### Calculated mean nearest-neighbour distance, maximum zone-centre phonon frequency without LO shift and longitudinal speed of sound of crystals of space group Pm that contain molybdenum

The table below lists the mean nearest-neighbour distance, maximum zone-centre phonon frequency without LO shift and longitudinal speed of sound I have calculated so far for 7 crystals of space group Pm that contain molybdenum, using MACE-MPA-0 in MACE 0.3.16. The column of mean atomic mass is derived from the formula of each crystal rather than calculated.

| crystal | mean atomic mass (u) | mean nearest-neighbour distance (Å) | max. phonon at Γ, no LO shift (cm⁻¹) | longitudinal speed of sound (km/s) |
|---|---|---|---|---|
| Pt3Ir5WMo7 | 150.1 | 2.709 | 217.7 | 5.69 |
| Ti2Mo2CN | 52.3 | 2.088 | 560.2 | 6.89 |
| Zr2TiMoSi4 | 54.8 | 2.524 | 377.6 | 6.99 |
| Ta4NbMo3C4 | 96.0 | 2.159 | 569.0 | 5.90 |
| NbPt4MoSi6 | 94.8 | 2.453 | 348.1 | 5.33 |
| HfTiMo2N2 | 74.4 | 2.094 | 500.1 | 5.95 |
| Zr4W3MoSi8 | 77.3 | 2.493 | 440.4 | 5.94 |

The longitudinal speed of sound ranges from 5.33 km/s for NbPt4MoSi6 to 6.99 km/s for Zr2TiMoSi4. I see a general tendency for a higher mean atomic mass to go with a lower longitudinal speed of sound. I note an exception in Pt3Ir5WMo7 compared with NbPt4MoSi6: its mean atomic mass is higher (150.1 u versus 94.8 u), while its longitudinal speed of sound is higher (5.69 km/s versus 5.33 km/s).